# Comparing crystals of space group Cmc2_1 by band gaps

For 8 crystals of space group Cmc2_1 we calculated the band gaps with PBEsol in SIESTA, and the results are in the table below. All geometries were relaxed with HSE06 beforehand. Keep in mind that the mean atomic mass is worked out from the formula alone.

```
crystal   mean atomic mass (u)  band gap (eV)
Si2N2O                    20.0            5.1
Si3GeC2                   30.2            1.1
Cu2SiS3                   41.9            1.4
BaCaSnO4                  51.4            2.6
BaSrSnO4                  58.2            2.7
LaTaO4                    64.0            3.3
BaSnPbO4                  75.3            2.7
Ag2SiSe3                  80.1            0.6
```

Of all crystals in the table, Si2N2O has the largest band gap (5.1 eV) and Ag2SiSe3 the smallest band gap (0.6 eV). Sorting by band gap does not bring the mean atomic mass into any recognisable order. The 5 crystals that contain oxygen have a mean band gap of 3.3 eV, the others one of 1.0 eV. As is usual for PBEsol, the band gaps here are likely smaller than measured values.